Each row of the table is one of 8 sheets that contain manganese. The columns hold maximum atomic spin moment, energy above the bulk and electron affinity, and these were computed in VASP with rev-vdW-DF2.

| crystal | form | max. spin moment of an atom (μB) | energy above the bulk (J/m²) | electron affinity (eV) |
|---|---|---|---|---|
| MnH2O2 | single layer | 4.487 | 0.48 | 2.1 |
| MnBi2S4 | single layer | 4.267 | 0.29 | 4.9 |
| MnSnP2S6 | 2 layers | 4.207 | 0.27 | 4.6 |
| MnI2 | 2 layers | 4.340 | 0.23 | 4.6 |
| MnBi2Te4 | 2 layers | 4.163 | 0.33 | 4.3 |
| MnCl2 | 3 layers | 4.436 | 0.21 | 5.0 |
| MnSnCl6 | single layer | 4.400 | 0.19 | 5.4 |
| MnZnBr4 | 2 layers | 4.387 | 0.23 | 4.8 |

For the energy above the bulk, the two ends of the range are MnH2O2 and MnSnCl6. MnH2O2 sits at the top with 0.48 J/m², and MnSnCl6 sits at the bottom with 0.19 J/m². Most crystals with a larger electron affinity have a lower energy above the bulk. This is a tendency, not a strict rule. The tendency does not hold everywhere. Take MnBi2S4 and MnI2. The electron affinity of MnBi2S4 is 4.9 eV and that of MnI2 is 4.6 eV, so MnBi2S4 has the larger electron affinity. Even so, the energy above the bulk of MnBi2S4 is higher than that of MnI2, 0.29 J/m² compared with 0.23 J/m².